## Results for crystals that contain titanium: transverse speed of sound and maximum zone-centre phonon frequency without LO shift

The transverse speed of sound and maximum zone-centre phonon frequency without LO shift of 18 crystals that contain titanium were computed with UPET, using PET-MAD-S 1.6, and are shown in the following table.

```
crystal      structure  transverse speed of sound (km/s)  max. phonon at Γ, no LO shift (cm⁻¹)
Ti4BN3           Pm-3m                               5.9                                   674
ZrTi4N5           Immm                               5.1                                   586
Ti5SiN8           R-3m                               4.9                                   834
TiNbCN              Cm                               4.8                                   644
TiNbAl6         P4/mmm                               4.8                                   352
ZrTi2NbSi8        Amm2                               4.4                                   457
TiNb2CN2          Imm2                               4.4                                   628
TiNbSi4         P2_1/m                               4.4                                   455
Ti2GaC            R-3m                               4.3                                   627
TiTa2NbC4         P2/m                               4.0                                   678
ZrTi2Nb2N5         R3m                               3.8                                   557
HfTi3Si2Ge2         Pm                               3.5                                   436
TiNbGeC            R3m                               3.4                                   628
Ti3Cu            Pm-3n                               3.2                                   278
TiVGe2            R-3m                               3.2                                   311
TiAl2Cu           P3m1                               2.8                                   348
ZrTiGe2           Amm2                               2.4                                   266
HfTiTe4             Pc                               1.9                                   216
```

There is a tendency for the transverse speed of sound to be higher when the maximum zone-centre phonon frequency without LO shift is higher. The tendency does not hold for TiNbGeC and TiNbAl6. With 628 cm⁻¹ against 352 cm⁻¹, TiNbGeC has the higher maximum zone-centre phonon frequency without LO shift, but with 3.4 km/s against 4.8 km/s, its transverse speed of sound is lower. Likewise, TiTa2NbC4 does not follow the tendency when set beside ZrTi4N5. Although TiTa2NbC4 has a higher maximum zone-centre phonon frequency without LO shift than ZrTi4N5 (678 cm⁻¹ and 586 cm⁻¹), its transverse speed of sound is lower, at 4.0 km/s against 5.1 km/s for ZrTi4N5.